The table below lists the degree of spin polarisation near the Fermi level and maximum atomic spin moment of 6 crystals of three elements. All values were calculated with r2SCAN in the unnamed plane-wave code. Structural relaxation was not part of these runs. It had been done before, with PBEsol.

| crystal | degree of spin polarisation (%) | max. spin moment of an atom (μB) |
|---|---|---|
| Fe2Co3Ni3 (Pmmm) | 62.4 | 3.00 |
| InFe3Cu4 (Pmmm) | 48.5 | 2.88 |
| CoCu4Ru (P4/mmm) | 47.4 | 2.02 |
| FeNi3B4 (Pm) | 21.1 | 1.64 |
| TiV3O6 (R3) | 3.6 | 1.54 |
| Co3Pt3Mo2 (Pmmm) | 42.8 | 1.49 |

The maximum atomic spin moment spans from 1.49 μB for Co3Pt3Mo2 to 3.00 μB for Fe2Co3Ni3. Crystals with a larger maximum atomic spin moment tend to have a higher degree of spin polarisation near the Fermi level as well.

FeNi3B4 and Co3Pt3Mo2 go against this tendency: FeNi3B4 has the larger maximum atomic spin moment (1.64 μB against 1.49 μB), yet its degree of spin polarisation near the Fermi level is lower, 21.1 % against 42.8 %. If only the 3 crystals that contain iron are taken, the mean maximum atomic spin moment is 2.51 μB. For the crystals that remain it is 1.68 μB.